## Substitution energy and gap between filled and empty levels of strontium-doped crystals

The table lists substitution energy and gap between filled and empty levels for 8 strontium-doped crystals. We compute every value with PBE, running VASP 6.6.1.

| crystal | crystal structure | defect | substitution energy (eV) | gap between filled and empty levels (eV) |
|---|---|---|---|---|
| Ca2Sn | Pnma | Sr-doped, cell of 24 atoms | 0.24 | 0.00 |
| KAuC2N2 | R-3 | Sr-doped, cell of 36 atoms | -0.41 | 0.00 |
| BaNa2Si4 | Ima2 | Sr-doped, cell of 28 atoms | -0.46 | 0.00 |
| K6BrCl5 | P2/m | Sr-doped, cell of 24 atoms | 0.89 | 0.00 |
| BaPt2S3 | P4_12_12 | Sr-doped, cell of 24 atoms | 0.34 | 1.00 |
| KBa4Sb3O | Fmmm | Sr-doped, cell of 36 atoms | 0.11 | 1.03 |
| Ba3HfTi2O9 | Pmm2 | Sr-doped, cell of 30 atoms | -0.11 | 2.16 |
| BaSb2O6 | P-31m | Sr-doped, cell of 54 atoms | 0.08 | 2.82 |

Sorting by gap between filled and empty levels doesn't sort the crystals by substitution energy in any clear way. Averaging the gap between filled and empty levels over the 3 crystals that contain oxygen gives 2.00 eV. Over the remaining crystals it gives 0.20 eV.

All defects here carry no charge. Their energies refer to atoms exchanged with the pure elements.